Effective electron masses of crystals of four elements

Below are 13 crystals of four elements. The effective electron masses shown for them are LDA results from CP2K. Before these calculations, the crystal structures had been relaxed. The method for that was PBEsol. One column is different. The mean atomic mass comes from the formula, not from the calculations.

```
crystal            mean atomic mass (u)  electron mass (mₑ)
Pb6Te2SeS3 (P3m1)                 139.5                0.22
Zn4SiGeO8 (P3m1)                   35.0                0.29
ZrTiPb2O6 (Amm2)                   64.9                0.29
Mg3Zn2CdO6 (Cm)                    34.3                0.24
TiZnIn2N4 (P-6m2)                  49.9                0.09
NaSc2AgO4 (C2/m)                   35.6                0.49
ScInB2O6 (R32)                     27.7                0.65
YSc2Ga3N6 (Cm)                     39.3                0.51
KYTi2O6 (Amm2)                     32.0                1.16
ZnCoSiO4 (Imma)                    30.9                2.10
Y2GaBN4 (P3m1)                     39.3                0.16
Zn2Al3InO8 (Cm)                    32.5                0.29
Y2AlGaO6 (R3)                      37.1                0.58
```

- The effective electron mass and the mean atomic mass tend to go opposite ways. A larger effective electron mass usually comes with a lower mean atomic mass. There can be exceptions.
- Not every pair follows this. For YSc2Ga3N6, the effective electron mass is 0.51 mₑ, above the 0.24 mₑ of Mg3Zn2CdO6. But the mean atomic mass of YSc2Ga3N6 is 39.3 u, which is higher than the 34.3 u of Mg3Zn2CdO6.
- ZnCoSiO4 has the largest effective electron mass here, 2.10 mₑ. TiZnIn2N4 has the smallest, 0.09 mₑ.

Calculations like these do not tell us whether all of these crystals can be made. Some of them exist only on paper.